Crystals that contain arsenic: band gap and density

For this exercise I calculated the band gap and density of 9 crystals that contain arsenic with r2SCAN+D4, running VASP, and collected the results in the table below. The formula alone fixes the mean atomic mass, so this column does not depend on the calculations.

```
crystal    structure  band gap (eV)  mean atomic mass (u)  density (g/cm³)
In2AsP          R-3m            0.0                 83.88             6.45
In2SbAs         P3m1            0.0                106.58             5.62
GaInAs2        P-4m2            0.4                 83.60             5.50
Ga2SbAs        P-4m2            0.3                 84.03             5.48
Ga2SbAs         P3m1            0.0                 84.03             5.48
Al2SbAs         P3m1            0.8                 62.66             4.03
Al2AsP          R-3m            0.0                 39.96             3.93
AlAs     zinc blende            1.8                 50.95             3.74
Al3AsPN         P3m1            0.0                 33.47             3.20
```

The density ranges from 3.20 g/cm³ for Al3AsPN up to 6.45 g/cm³ for In2AsP. Crystals with a higher mean atomic mass mostly have a higher density as well. Compare Ga2SbAs (P-4m2) with In2AsP: with mean atomic mass values of 84.03 u and 83.88 u, the mean atomic mass of Ga2SbAs (P-4m2) is higher. Its density, however, is lower, at 5.48 g/cm³ against 6.45 g/cm³. Ga2SbAs (P-4m2) is less dense than In2AsP even though its atoms are heavier. The reason is that they take up more room: 25.448 Å³ per atom against 21.601 Å³. Since density is the mean atomic mass divided by the volume per atom, this explains it fully.